### Maximum atomic spin moment, volume per atom and formation energy across crystals that contain lutetium

Below are the maximum atomic spin moment, volume per atom and formation energy of 15 crystals that contain lutetium. None of these numbers are measured. They come from PBE calculations done in VASP. The mean atomic mass in the table is not a calculated result. It follows directly from the formula.

```
crystal             mean atomic mass (u)  max. spin moment of an atom (μB)  volume per atom (Å³)  formation energy (eV/atom)
LuCoSn (Pnma)                        118                              0.00                 19.18                      -0.475
Lu2CoGe2 (C2/m)                      111                              0.00                 18.72                      -0.745
LuCoGe3 (Cmmm)                        90                              0.00                 17.78                      -0.474
LuY2Fe3Ge6 (Cmmm)                     80                              1.79                 17.21                      -0.507
Lu2MnFe3 (P3m1)                       95                              2.08                 15.14                      -0.106
LuYCo4 (F-43m)                        83                              1.12                 15.00                      -0.237
LuV4P2 (P4_2/mnm)                     63                              0.00                 14.76                      -0.765
LuCoNi4Pb (Pnma)                      97                              1.38                 14.50                      -0.175
Lu5Mn6Co13 (R-3m)                     82                              1.52                 13.84                      -0.082
LuNi5 (P6/mmm)                        78                              0.37                 13.37                      -0.321
Lu3V3C5 (P6_3/mmc)                    67                              0.01                 13.19                      -0.331
LuCo4P4 (P4_2/nmc)                    59                              0.00                 12.84                      -0.612
Lu3Mn2C6 (P6_3/m)                     64                              1.62                 12.18                      -0.286
LuTiNi11 (Imm2)                       67                              0.20                 12.16                      -0.262
Lu2Mn21C6 (Fm-3m)                     54                              1.95                 10.34                      -0.017
```

The largest volume per atom in the table belongs to LuCoSn (19.18 Å³), and the smallest to Lu2Mn21C6 (10.34 Å³). The mean atomic mass and the volume per atom broadly move together here. A higher mean atomic mass usually means a larger volume per atom, though not in every case.

An example that does not fit is LuCoNi4Pb against LuY2Fe3Ge6: 97 u against 80 u in mean atomic mass, but 14.50 Å³ against 17.21 Å³ in volume per atom, so the volume per atom of LuCoNi4Pb is smaller. The mean volume per atom is 17.90 Å³ for the 3 crystals that contain germanium and 13.88 Å³ for all the others. Keep in mind that volumes from PBE tend to be slightly larger than measured, which makes the densities slightly too low.